Data set of volume per atom and lattice parameter c for crystals of space group I4/mcm that contain lead

The table below contains 9 crystals of space group I4/mcm that contain lead. For each of them it gives the volume per atom and lattice parameter c, which were calculated with PBE using the unnamed code.

| crystal | volume per atom (Å³) | c (Å) |
|---|---|---|
| PtPb2 | 24.5 | 5.86 |
| BePbS2 | 19.6 | 6.10 |
| ZnPbS2 | 21.5 | 6.55 |
| MgPbS2 | 22.3 | 6.71 |
| ZnPbSe2 | 24.2 | 6.79 |
| CdPbS2 | 23.2 | 6.91 |
| HgPbS2 | 23.5 | 7.04 |
| ZnPbTe2 | 29.0 | 7.15 |
| PbTiO3 | 12.5 | 7.95 |

There is no clear connection between the lattice parameter c and the volume per atom among these crystals. Of all crystals in the table, PbTiO3 has the largest lattice parameter c (7.95 Å) and PtPb2 the smallest (5.86 Å). The series ZnPbS2 6.55 Å, ZnPbSe2 6.79 Å, ZnPbTe2 7.15 Å replaces one element by the next heavier member of its group each time. The lattice parameter c increases at each step.